Crystals of two elements: maximum zone-centre phonon frequency without LO shift and Fermi velocity

This table covers 10 crystals of two elements. It shows maximum zone-centre phonon frequency without LO shift and Fermi velocity. These were computed with WC, using SIESTA 5.4.2.

\begin{tabular}{lrrr}
\hline
crystal & structure & max. phonon at Γ, no LO shift (cm⁻¹) & mean Fermi velocity (×10⁵ m/s) \\
\hline
Al3Sn & C2/m & 308.87 & 11.193 \\
AgAu3 & Cu3Au type & 182.24 & 10.518 \\
LiCd & Fd-3m & 359.34 & 10.454 \\
ZrN & rock salt & 492.86 & 10.381 \\
MgSi2 & CdI2 type & 442.51 & 8.944 \\
TiN & rock salt & 531.25 & 7.303 \\
AlRu & CsCl type & 318.53 & 5.562 \\
MgRu & P4/mmm & 305.55 & 3.585 \\
TiIn & P4/mmm & 238.88 & 3.581 \\
Cu2Ru & antifluorite & 225.20 & 2.417 \\
\hline
\end{tabular}

Is Fermi velocity related to maximum zone-centre phonon frequency without LO shift in this table? Not in any clear way. TiN has the highest maximum zone-centre phonon frequency without LO shift, at 531.25 cm⁻¹. AgAu3 has the lowest, at 182.24 cm⁻¹. The maximum zone-centre phonon frequency without LO shift of Al3Sn is 308.87 cm⁻¹. For MgRu, it is 305.55 cm⁻¹, nearly the same. But the Fermi velocity values are 11.193 ×10⁵ m/s and 3.585 ×10⁵ m/s.